In this section I turn to 11 films with (11-20) faces. Their electron affinity, band gap and ionisation energy, as listed below, come from calculations with LDA that I carried out in CP2K. The geometries come from an earlier relaxation with PBEsol.

\begin{tabular}{lrrrrr}
\hline
crystal & crystal structure & film & electron affinity (eV) & band gap (eV) & ionisation energy (eV) \\
\hline
VGaC2(11-20) & R3m & 9.9 Å & 4.18 & 0.54 & 4.715 \\
MgZn3O4(11-20) & R3m & 8.1 Å & 4.55 & 1.52 & 6.071 \\
ScAlN2(11-20) & R-3m & 9.1 Å & 3.24 & 0.80 & 4.040 \\
ZnS(11-20) & P6\_3mc & 9.5 Å & 3.69 & 2.47 & 6.155 \\
MgZnO2(11-20) & P3m1 & 6.5 Å & 3.94 & 2.13 & 6.071 \\
Ga5As2P3(11-20) & R3m & 7.8 Å & 4.26 & 1.01 & 5.271 \\
KBrF6(11-20) & R-3 & 7.6 Å & 5.25 & 3.85 & 9.104 \\
Zn2SeS(11-20) & R3m & 5.8 Å & 3.79 & 2.07 & 5.864 \\
Y2ScAlO6(11-20) & R-3 & 5.5 Å & 2.82 & 3.60 & 6.421 \\
Zn3Hg2S5(11-20) & R3m & 7.8 Å & 4.50 & 1.45 & 5.955 \\
Al3AsP2(11-20) & P3m1 & 3.9 Å & 3.94 & 2.11 & 6.047 \\
\hline
\end{tabular}

A larger band gap goes, in most cases, with a higher ionisation energy. I note an exception in Al3AsP2(11-20) and MgZn3O4(11-20). Although Al3AsP2(11-20) has a larger band gap (2.11 eV) than MgZn3O4(11-20) (1.52 eV), its ionisation energy of 6.047 eV is lower than the 6.071 eV found for MgZn3O4(11-20). Of the crystals in the table, KBrF6(11-20) has the largest band gap, 3.85 eV, and VGaC2(11-20) the smallest, 0.54 eV.